## Calculated densities of states near the Fermi level of crystals that contain tin

In the following table, 17 crystals that contain tin are compared by their densities of states near the Fermi level, as calculated with PBE+D3 in CP2K 2026.2. The chemical formula fixes the mean atomic mass, so this quantity requires no calculation.

| crystal | mean atomic mass (u) | DOS within 0.2 eV of the Fermi level (states/eV per atom) |
|---|---|---|
| Si2Ge3Sn2C (Pm) | 65 | 0.039 |
| SiSn3 (P3m1) | 96 | 0.084 |
| Si2GeSnC2 (P3m1) | 45 | 0.124 |
| Cd2CuSnO4 (P4mm) | 59 | 0.148 |
| CuSn3O4 (Pmm2) | 60 | 0.202 |
| CuAg5Sn2 (Pm) | 105 | 0.263 |
| CuAg2Sn (Pmn2_1) | 99 | 0.266 |
| SnGeSiC (Pmm2) | 58 | 0.286 |
| CuAuSn2 (Pnnm) | 124 | 0.328 |
| MgAuSn (half-Heusler) | 113 | 0.331 |
| Li2Sn2C3 (R3m) | 41 | 0.339 |
| GeSn2C (R3m) | 81 | 0.340 |
| CuSnO2 (P4/nmm) | 54 | 0.366 |
| In2Ag4SnSb (Pmm2) | 113 | 0.389 |
| Cu2SnPbTe4 (I-4) | 120 | 0.512 |
| La6ZnSnC2 (P4/mmm) | 104 | 0.879 |
| Ca4SnAs (I4mm) | 59 | 0.923 |

Among these crystals, Ca4SnAs shows the highest density of states near the Fermi level (0.923 states/eV per atom), while Si2Ge3Sn2C shows the lowest (0.039 states/eV per atom). Knowing the density of states near the Fermi level of a crystal in this table gives little indication of its mean atomic mass. The 4 crystals that contain silicon have a mean density of states near the Fermi level of 0.133 states/eV per atom, compared with 0.407 states/eV per atom for the rest.